Computed effective electron mass and effective hole mass across crystals of space group Amm2

The table below lists the effective electron mass and effective hole mass of 9 crystals of space group Amm2, all calculated with GLLB-SC in GPAW 26.7.0. Before these calculations, all structures had been relaxed with r2SCAN. Keep in mind that this kind of calculation says nothing about whether every one of these crystals can be made. Some are known only on paper.

| crystal | electron mass (mₑ) | hole mass (mₑ) |
|---|---|---|
| KScHf2O6 | 1.88 | 2.1 |
| RbScHf2O6 | 1.76 | 2.2 |
| Li5PS4Cl2 | 1.21 | 1.6 |
| PbTiO3 | 1.04 | 0.6 |
| PbZrO3 | 0.40 | 0.7 |
| HfPbO3 | 0.38 | 0.7 |
| SnPbO3 | 0.31 | 1.1 |
| BaSn2PbO6 | 0.31 | 1.5 |
| GaIn3P4 | 0.10 | 0.2 |

RbScHf2O6 has the largest effective hole mass in the table at 2.2 mₑ, while GaIn3P4 has the smallest at 0.2 mₑ. On the whole, a larger effective hole mass goes along with a larger effective electron mass in this set. One pair that goes against the trend is BaSn2PbO6 and PbTiO3. The effective hole mass is 1.5 mₑ for BaSn2PbO6 and 0.6 mₑ for PbTiO3, while the effective electron mass is 0.31 mₑ and 1.04 mₑ, so the effective electron mass of BaSn2PbO6 is smaller despite its larger effective hole mass. Taking only the 3 crystals that contain hafnium, the average effective hole mass is 1.7 mₑ, compared with 1.0 mₑ for those that do not.